Computed maximum zone-centre phonon frequency without LO shift and band gap of selected crystals of three elements

Calculations with r2SCAN+rVV10 in the unnamed plane-wave code were carried out for 7 crystals of three elements, and the resulting maximum zone-centre phonon frequency without LO shift and band gap are collected below. The mean atomic mass is not a result of the calculations but follows from the formula.

```
crystal	max. phonon at Γ, no LO shift (cm⁻¹)	band gap (eV)	mean atomic mass (u)
WMo3O12 (Pm)	1063	1.880	41.5
GeSnSe2 (Pmc2_1)	223	0.994	87.3
W2SeS3 (P-3m1)	437	0.941	90.5
YAl2N3 (P-3m1)	740	0.933	30.8
Bi2Te2S (R-3m)	203	0.573	141.0
MgPb3O4 (P4/mmm)	623	0.000	88.7
CaPd5Se (P4/mmm)	236	0.000	93.0
```

For WMo3O12, a maximum zone-centre phonon frequency without LO shift of 1063 cm⁻¹ is obtained, the highest in the table. The lowest, 203 cm⁻¹, is obtained for Bi2Te2S. A higher mean atomic mass mostly goes with a lower maximum zone-centre phonon frequency without LO shift. The tendency does not hold for W2SeS3 compared with GeSnSe2. With mean atomic mass values of 90.5 u and 87.3 u, their maximum zone-centre phonon frequencies without LO shift are 437 cm⁻¹ and 223 cm⁻¹, so the maximum zone-centre phonon frequency without LO shift of W2SeS3 is higher. Nearly equal values of the mean atomic mass are found for GeSnSe2 and MgPb3O4 (87.3 u, 88.7 u), but the maximum zone-centre phonon frequency without LO shift is clearly different (223 cm⁻¹ against 623 cm⁻¹).